**Computed values of maximum gap near the Fermi level and maximum atomic spin moment in point defects in crystals that contain oxygen**

This table covers 11 point defects in crystals that contain oxygen. For each crystal it gives maximum gap near the Fermi level and maximum atomic spin moment. The values come from PBEsol calculations run in VASP 6.6.1.

```
crystal    crystal structure                                             defect  max. gap near the Fermi level (eV)  max. spin moment of an atom (μB)
Mg5ZnO6                 C2/m         Mg vacancy (site 3 of 3), cell of 23 atoms                                 3.7                              0.22
BiFeO3                   R3c                       Fe vacancy, cell of 29 atoms                                 0.3                              3.67
SiO2                  P3_221                                           16.7% Sb                                 2.7                              0.22
KBe2BO3F2                R32                         As-doped, cell of 36 atoms                                 2.8                              0.37
SnO2                       –                  In-doped, sheet, cell of 36 atoms                                 2.7                              0.11
Mg4ZnO5                 R-3m         Mg vacancy (site 1 of 2), cell of 39 atoms                                 3.3                              0.24
LuYTa2O8                  C2                         Mo-doped, cell of 24 atoms                                 2.5                              0.75
Mg5Zn2O7                R-3m                                             20% Li                                 2.8                              0.33
YTaSi2O8               I-4m2  Ta-on-Si antisite (site 2 of 2), cell of 36 atoms                                 3.3                              0.24
Li3VO4                Pmn2_1                        V vacancy, cell of 31 atoms                                 1.5                              0.38
MgZnO2                    Cm                         Mn-doped, cell of 24 atoms                                 0.8                              4.30
```

Crystals with a larger maximum atomic spin moment mostly have a smaller maximum gap near the Fermi level. The tendency does not hold for every pair. For the Mg vacancy in Mg4ZnO5, the maximum atomic spin moment is larger than for In-doped SnO2 (0.24 μB and 0.11 μB), but the maximum gap near the Fermi level is larger (3.3 eV and 2.7 eV).

Another exception is As-doped KBe2BO3F2 compared with SiO2 with 16.7% Sb. As-doped KBe2BO3F2 has the larger maximum atomic spin moment, at 0.37 μB against 0.22 μB. Its maximum gap near the Fermi level is nonetheless larger, at 2.8 eV against 2.7 eV. The maximum atomic spin moment is largest for Mn-doped MgZnO2 (4.30 μB) and smallest for In-doped SnO2 (0.11 μB).